## Table of calculated change in volume per atom and distance to the site's neighbours: bismuth-doped crystals

The following table gives the change in volume per atom and distance to the site's neighbours of 7 bismuth-doped crystals, as calculated in GPAW with PBE.

| crystal | crystal structure | defect | change in volume (%) | mean distance to neighbours (Å) |
|---|---|---|---|---|
| SiGe3O8 | Cmmm | Bi-doped, cell of 24 atoms | 7.86 | 2.1422 |
| Ge3N4 | P6_3/m | Bi-doped, cell of 28 atoms | 3.75 | 2.1582 |
| ZrHfO4 | P-4m2 | Bi-doped, cell of 24 atoms | 3.18 | 2.2234 |
| SiC | P6_3mc | Bi-doped, cell of 48 atoms | 2.71 | 2.1606 |
| Si3Ge3Sn2 | Cm | Bi-doped, cell of 32 atoms | 1.35 | 2.7536 |
| PbTe | rock salt | Bi-doped, cell of 32 atoms | -0.24 | 3.2178 |
| SnPbTeS | R3m | Bi-doped, cell of 28 atoms | -2.00 | 3.1718 |

The distance to the site's neighbours and the change in volume per atom mostly move in opposite directions. A crystal with a larger distance to the site's neighbours usually has a smaller change in volume per atom. Compare Bi-doped ZrHfO4 and Bi-doped SiC: the distance to the site's neighbours is larger for Bi-doped ZrHfO4 (2.2234 Å as opposed to 2.1606 Å), yet the change in volume per atom of Bi-doped ZrHfO4 is larger, at 3.18 % against 2.71 %.